The calculations used LDA in VASP and cover 11 films that contain nickel. For each, the table gives the mean nearest-neighbour distance and work function.

| crystal | crystal structure | film | mean nearest-neighbour distance (Å) | work function (eV) |
|---|---|---|---|---|
| Fe2Ni5(111) | – | 14 Å, Fe at the surface | 2.419 | 5.65 |
| Fe2CoNi(110) | P4/mmm | 6.8 Å | 2.388 | 5.13 |
| NiSi(100) | – | 10 Å, Si at the surface | 2.247 | 5.02 |
| MnNiP(010) | Pnma | 3.4 Å | 2.217 | 4.99 |
| AlNi(110) | CsCl type | 12.0 Å | 2.424 | 4.97 |
| Ni4Si3Ge(100) | – | 10 Å, Ge at the surface | 2.269 | 4.92 |
| Al3NiPd(11-20) | P3m1 | 4.1 Å | 2.437 | 4.84 |
| NiSi2(111) | fluorite | 15.6 Å | 2.304 | 4.75 |
| MnAl2Ni(110) | P4/mmm | 3.9 Å | 2.425 | 4.71 |
| FeNi2Cu(001) | – | 8 Å, Fe at the surface | 2.359 | 4.58 |
| TiCoNi2Si2(010) | Pmc2_1 | 6.8 Å | 2.291 | 4.30 |

Fe2Ni5(111) shows the largest work function, 5.65 eV. At the other end, TiCoNi2Si2(010) has the smallest work function, 4.30 eV. In this table, the mean nearest-neighbour distance and the work function show no clear relation. Averaged over the 3 crystals that contain iron, the work function is 5.12 eV, against 4.81 eV for the rest.